### Notes on point defects in crystals that contain nickel: substitution energy, change in volume per atom and distance to the site's neighbours

Here are 14 point defects in crystals that contain nickel. For each one we give the substitution energy, change in volume per atom and distance to the site's neighbours, calculated with MACE-MPA-0 in MACE.

| crystal | crystal structure | defect | substitution energy (eV) | change in volume (%) | mean distance to neighbours (Å) |
|---|---|---|---|---|---|
| NiTe2 | Pa-3 | Cr-doped, cell of 24 atoms | 0.30 | 2.1 | 2.70 |
| ScNi2 | cubic Laves | Nb-doped, cell of 24 atoms | 1.11 | −0.6 | 2.86 |
| Co3NiSi4 | R3 | Pt-doped, cell of 32 atoms | 0.55 | 2.1 | 2.61 |
| Al6NiPt3 | P3m1 | Au-doped, cell of 30 atoms | 1.50 | 0.6 | 2.77 |
| Ni2Ge | P6_3/mmc | Pt-doped, cell of 36 atoms | −0.04 | 1.4 | 2.68 |
| ZnNiSb | half-Heusler | Au-doped, cell of 24 atoms | 0.48 | 3.1 | 2.75 |
| Al2NiPt | I4/mmm | Pd-doped, cell of 32 atoms | 0.38 | −0.2 | 2.78 |
| CoNi | WC type | Au-doped, cell of 36 atoms | 0.90 | 2.0 | 2.58 |
| LaNiSi | I4_1md | Zn-doped, −1.5% biaxial strain in the (001) plane, cell of 30 atoms | 0.27 | 0.8 | 2.48 |
| Rb4Ni3Pd3S8 | C2 | Cr-doped, cell of 36 atoms | −0.21 | 0.5 | 2.33 |
| Ni3Pb2S2 | R-3m | Ga-doped, cell of 28 atoms | 1.43 | 2.1 | 2.43 |
| TiNiSi4 | P4/mmm | Co-doped, cell of 24 atoms | −0.51 | −0.5 | 2.31 |
| Co3NiSi8 | C2/m | As-doped, cell of 36 atoms | 0.97 | 0.7 | 2.36 |
| TaAlNiAg | F-43m | Mn-doped, cell of 32 atoms | 0.43 | −0.2 | 2.70 |

In this table, the change in volume per atom and the substitution energy show no clear relation. The 3 crystals that contain aluminium have a mean change in volume per atom of 0.1 %. For the others the mean is 1.2 %. The change in volume per atom spans a range from −0.6 % for Nb-doped ScNi2 to 3.1 % for Au-doped ZnNiSb.

The defects are neutral. Their energies are for atoms exchanged with the pure elements.